## Computed values of formation energy and mean nearest-neighbour distance for crystals that contain cobalt

Calculations with PBE in VASP give the formation energy and mean nearest-neighbour distance listed below for 11 crystals that contain cobalt.

```
crystal,formation energy (eV/atom),mean nearest-neighbour distance (Å)
Ti3Co2NiSi2Ge (Pm),-0.734,2.42
Al4Co3Rh (Im-3m),-0.701,2.51
TiCo2MoSi2 (P2_1/m),-0.676,2.37
TiAl2Co2W (Imm2),-0.309,2.51
ZrTa2Co8Ir (Cm),-0.261,2.56
Zr7Co6 (R-3m),-0.257,2.66
V4Co4SiSn3 (P-43m),-0.218,2.44
TiZn2Co (Heusler),-0.118,2.59
MnFeCo3Ni3 (P4mm),-0.031,2.49
Co9Rh2Ir (P-62m),0.051,2.50
Co4CuPd (P4/mmm),0.733,2.37
```

In this set of crystals, the mean nearest-neighbour distance does not follow the formation energy in any recognizable way.